Mean nearest-neighbour distance and minimum direct gap of sheets that contain titanium

Here are 10 sheets that contain titanium, each with its mean nearest-neighbour distance and minimum direct gap. The numbers come from calculations with PBE+D3(BJ), run in VASP.

| crystal | form | mean nearest-neighbour distance (Å) | minimum direct gap (eV) |
|---|---|---|---|
| TiSn3Se8 | 2 layers | 2.625 | 0.19 |
| TiPt2Se4S2 | 2 layers | 2.440 | 0.49 |
| ZrTi3N4Cl4 | 2 layers | 2.164 | 0.56 |
| Ti2AsPCl2 | 2 layers | 2.451 | 0.56 |
| ZrHf2TiS8 | 2 layers | 2.493 | 0.57 |
| ZrTiSeS5 | single layer | 2.339 | 0.64 |
| TiZnSb2 | single layer | 2.647 | 0.85 |
| ZrTiSn2S8 | single layer | 2.477 | 0.97 |
| Zr2HfTiS8 | 2 layers | 2.425 | 1.08 |
| HfTiAs2Br2 | single layer | 2.595 | 1.20 |

Sorting the crystals by minimum direct gap does not sort them by mean nearest-neighbour distance in any recognisable way. At the top of the minimum direct gap scale sits HfTiAs2Br2, with 1.20 eV. At the bottom sits TiSn3Se8, with 0.19 eV.